Crystals with the hcp structure: calculated mean nearest-neighbour distance and lattice parameter c

For 14 crystals with the hcp structure, the mean nearest-neighbour distance and lattice parameter c were calculated with VASP at the MS2 level. The results are given in the table.

```
crystal  mean nearest-neighbour distance (Å)  c (Å)
La                                    3.6939  5.996
Lu                                    3.3175  5.286
Zr                                    3.1736  5.138
Hf                                    3.0888  4.984
Li                                    3.0278  5.035
Cd                                    2.9496  5.636
Au                                    2.8547  4.798
Mo                                    2.7379  4.894
Pt                                    2.7129  4.703
Pd                                    2.7118  4.604
Ir                                    2.7007  4.400
Rh                                    2.6749  4.352
Ru                                    2.6420  4.267
Co                                    2.4470  3.991
```

A tendency is observed for the mean nearest-neighbour distance to be larger where the lattice parameter c is larger. Not every pair fits. For Cd the lattice parameter c is 5.636 Å and the mean nearest-neighbour distance is 2.9496 Å. For Zr they are 5.138 Å and 3.1736 Å. The mean nearest-neighbour distance of Cd is smaller, although its lattice parameter c is larger.